For 7 crystals of four elements, the Poisson's ratio, mean nearest-neighbour distance and shear modulus were calculated with SevenNet-l3i5, using SevenNet 0.13.0. The table collects the results.

| crystal | structure | Poisson's ratio | mean nearest-neighbour distance (Å) | shear modulus (GPa) |
|---|---|---|---|---|
| Na6ZnAlSn | C2/m | 0.4010 | 2.971 | 3.53 |
| CsKHCl | P4mm | 0.2797 | 2.916 | 8.04 |
| NiCuAg2Sn4 | C2/m | 0.3817 | 2.652 | 16.11 |
| TiGe2S2O4 | P1 | 0.2278 | 1.872 | 16.70 |
| YGa2InO6 | Cm | 0.2941 | 1.968 | 51.86 |
| Sc4ZnCdO8 | F-43m | 0.3206 | 2.101 | 56.78 |
| Hf2SiSnO8 | P-1 | 0.2857 | 1.922 | 103.24 |

Of all entries, Na6ZnAlSn shows the largest mean nearest-neighbour distance and TiGe2S2O4 the smallest mean nearest-neighbour distance. There is a tendency for the shear modulus to be lower in crystals whose mean nearest-neighbour distance is larger. The tendency does not hold for Sc4ZnCdO8 and TiGe2S2O4. The mean nearest-neighbour distance of Sc4ZnCdO8 is larger (2.101 Å against 1.872 Å), but its shear modulus is higher (56.78 GPa against 16.70 GPa). Whether every crystal here can actually be made is not answered by these calculations. Some are known only on paper.